### On the basal-plane product of resistivity and mean free path, volume per atom, maximum zone-centre phonon frequency without LO shift and formation energy of crystals that contain silver

We calculated the basal-plane product of resistivity and mean free path, volume per atom, maximum zone-centre phonon frequency without LO shift and formation energy of 12 crystals that contain silver with PBEsol, running VASP, and the values are set out in the table below.

```
crystal,basal-plane product of resistivity and mean free path (×10⁻¹⁶ Ω m²),volume per atom (Å³),"max. phonon at Γ, no LO shift (cm⁻¹)",formation energy (eV/atom)
Cu2AgPt (I-4m2),9.6,13.7,216.51,0.00
CuAgRhIr (P3m1),6.8,14.0,242.35,0.15
SrAgO2 (P4/mmm),14.3,14.6,564.77,-1.58
AlAg (NiAs type),9.4,16.2,279.33,-0.08
InAg2Au (P-3m1),8.7,18.2,168.35,0.01
In2CuAg (P-3m1),7.8,20.1,201.78,0.03
SrGa2Ag3 (P6/mmm),15.6,20.2,190.96,-0.26
SrAg5 (P6/mmm),14.4,20.8,197.69,-0.17
AgPdSnSb (P3m1),10.1,21.4,193.58,-0.26
In3Ag2 (P-3m1),11.1,22.3,138.89,0.01
In4AgAu (P4/mmm),10.8,23.4,151.16,-0.14
AgSn3 (P-3m1),7.7,23.9,124.18,0.05
```

The values of the basal-plane product of resistivity and mean free path spanned the range between CuAgRhIr, with 6.8 ×10⁻¹⁶ Ω m², and SrGa2Ag3, with 15.6 ×10⁻¹⁶ Ω m². In most cases, a crystal with a higher formation energy than another had a smaller basal-plane product of resistivity and mean free path. An exception was found in In3Ag2 and AlAg. Although the formation energy was higher for In3Ag2 (0.01 eV/atom) than for AlAg (-0.08 eV/atom), the basal-plane product of resistivity and mean free path of In3Ag2 was larger: 11.1 ×10⁻¹⁶ Ω m² against 9.4 ×10⁻¹⁶ Ω m². Splitting the table into the 3 crystals that contain strontium and the rest gave mean values of the basal-plane product of resistivity and mean free path of 14.8 ×10⁻¹⁶ Ω m² and 9.1 ×10⁻¹⁶ Ω m², respectively.